Maximum atomic spin moment and substitution energy in nitrogen-doped crystals

Here we collect the maximum atomic spin moment and substitution energy of 10 nitrogen-doped crystals. The values come from calculations with r2SCAN, run in VASP.

```
crystal	crystal structure	defect	max. spin moment of an atom (μB)	substitution energy (eV)
CaIrO3	Cmcm	N-doped, cell of 30 atoms	0.67	3.02
Ba3SrMo4O16	P1	N-doped, cell of 48 atoms	0.54	5.11
In5AgSe4S4	P-42m	N-doped, cell of 28 atoms	0.57	3.05
ZrO2	Pca2_1	N-doped, cell of 24 atoms	0.55	5.25
V2O3	R-3c	N-doped, cell of 40 atoms	1.90	2.82
SrRuO3	Imma	N-doped, cell of 30 atoms	1.48	2.68
TiV3O8	Cmmm	N-doped, cell of 24 atoms	1.27	3.29
Mg2SiO4	P-3m1	N-doped, cell of 42 atoms	0.52	6.11
Mg2ZnCdO4	P4/mmm	N-doped, cell of 32 atoms	0.33	4.78
Ga3InO6	Cm	N-doped, cell of 30 atoms	0.62	4.41
```

Crystals with a larger maximum atomic spin moment mostly have a lower substitution energy. An exception is N-doped ZrO2. Its maximum atomic spin moment of 0.55 μB is larger than the 0.33 μB of N-doped Mg2ZnCdO4. Its substitution energy of 5.25 eV is higher than the 4.78 eV of N-doped Mg2ZnCdO4. The maximum atomic spin moment ranges from 0.33 μB for N-doped Mg2ZnCdO4 to 1.90 μB for N-doped V2O3. The energies are for neutral defects. Atoms are taken from or given to the pure elements.